This table contains the outward shift of the neighbours, maximum shift of a host atom and defect formation energy of 10 germanium vacancies. All values were obtained from calculations with PBEsol in GPAW.

\begin{tabular}{lrrrrr}
\hline
crystal & crystal structure & defect & mean outward shift of neighbours (Å) & max. shift of a host atom (Å) & defect formation energy (eV) \\
\hline
Si3Ge3N8 & R3 & Ge vacancy, cell of 27 atoms & -0.02 & 0.1 & 8.465 \\
WMoSi2Ge2 & P4mm & Ge vacancy (next to 1 Mo, 5 Si and 4 W), cell of 23 atoms & -0.06 & 0.2 & 2.416 \\
SiGe & R3m & Ge vacancy (next to 1 Ge and 3 Si), +2.4\% biaxial strain in the (0001) plane, cell of 31 atoms & -0.14 & 0.2 & 3.598 \\
Ge2SeS & Cm & Ge vacancy (site 2 of 2), cell of 35 atoms & 0.08 & 0.2 & 0.606 \\
Si7Ge & Pm & Ge vacancy (site 2 of 2), cell of 31 atoms & -0.28 & 0.4 & 3.353 \\
Ge7C & P3m1 & Ge vacancy (site 2 of 7), cell of 31 atoms & -0.38 & 0.4 & 1.637 \\
Si5GeC2 & Amm2 & Ge vacancy, cell of 31 atoms & -0.28 & 0.4 & -0.422 \\
SiGe2 & F222 & Ge vacancy (next to 4 Si), −1\% biaxial strain in the (110) plane, cell of 29 atoms & -0.46 & 0.5 & 3.089 \\
SiGe3 & C2/m & Ge vacancy (next to 3 Ge and 1 Si), cell of 31 atoms & -0.39 & 0.6 & 2.731 \\
Si4Ge & R3m & Ge vacancy (site 2 of 2), cell of 29 atoms & -0.39 & 0.7 & 3.349 \\
\hline
\end{tabular}

Crystals with a larger maximum shift of a host atom tend to have a smaller outward shift of the neighbours, although the relation is not strict. The Ge vacancy in Si4Ge departs from this tendency: its maximum shift of a host atom is larger than that of the Ge vacancy in SiGe2 (0.7 Å against 0.5 Å), yet its outward shift of the neighbours is larger (-0.39 Å against -0.46 Å). Of the crystals in the table, the Ge vacancy in Ge2SeS has the largest outward shift of the neighbours (0.08 Å) and the Ge vacancy in SiGe2 the smallest (-0.46 Å).

All defects are neutral, and their energies refer to the exchange of atoms with the pure elements.